Density, mean nearest-neighbour distance and formation energy of crystals that contain silicon

Here are 9 crystals that contain silicon with their density, mean nearest-neighbour distance and formation energy. The values come from PBE calculations run in VASP 6.6.1. Mean atomic mass is listed for reference. It follows from the formula.

```
crystal       structure  mean atomic mass (u)  density (g/cm³)  mean nearest-neighbour distance (Å)  formation energy (eV/atom)
CoNi3Si4             R3                    43              6.4                               2.3522                     −0.4694
Zr2Si2GeSnN8         Pm                    39              4.6                               1.8541                     −0.6822
LiFe3Co3Si4         R3m                    42              6.0                               2.3528                     −0.3959
SiSn2Pb5             Pm                   163              7.0                               2.8616                      0.2771
Hf2Ti2Si3Ge          Pm                    76              7.7                               2.5664                     −0.7297
Cd2SiO4            Pbam                    45              6.7                               1.9604                     −1.6260
Si3Sn             P-3m1                    51              3.5                               2.4342                      0.1575
Hf3TiSi2Ge2        Fmmm                    98              9.2                               2.7063                     −0.4438
SiGeO4             Fmmm                    27              2.3                               1.6556                     −2.1455
```

Hf3TiSi2Ge2 has the highest density in the table at 9.2 g/cm³, and SiGeO4 the lowest at 2.3 g/cm³. Crystals with a higher density mostly have a higher mean atomic mass as well, though not in every case. This does not hold for CoNi3Si4 and Si3Sn, though: the density of CoNi3Si4 is higher (6.4 g/cm³ compared with 3.5 g/cm³), yet its mean atomic mass is lower than that of Si3Sn (43 u compared with 51 u). Density is mean atomic mass over volume per atom. For Si3Sn the atoms are heavier than for CoNi3Si4, but the volume per atom is larger too, 23.931 Å³ against 11.283 Å³, and by enough to make Si3Sn the less dense of the two.